Net spin moment per atom and density for crystals that contain manganese

I calculated the net spin moment per atom and density of 9 crystals that contain manganese with MS2, using GPAW, and put the results in the table below.

```
crystal     structure  net moment per atom (μB)  density (g/cm³)
MnGa4           Im-3m                      0.00              6.5
MnNi3      Cu3Au type                      1.35              8.7
MnHg        CsCl type                      2.04             11.9
MnPd        CsCl type                      2.27              9.0
Mn3Ge      Cu3Au type                      1.51              8.1
MnCu2SnS4       I-42m                      0.62              4.4
MnCu2PbS4       I-42m                      0.42              5.1
MnZn        CsCl type                      1.40              7.8
MnAu        CsCl type                      2.13             12.9
```

Crystals with a larger net spin moment per atom mostly have a higher density as well, though not in every case. I'd point to MnCu2SnS4 and MnGa4 as one exception. The net spin moment per atom is 0.62 μB for MnCu2SnS4 and 0.00 μB for MnGa4, while the density is 4.4 g/cm³ for MnCu2SnS4 and 6.5 g/cm³ for MnGa4, so the density of MnCu2SnS4 is lower despite its larger net spin moment per atom. I get the largest net spin moment per atom for MnPd, 2.27 μB, and the smallest net spin moment per atom for MnGa4, 0.00 μB.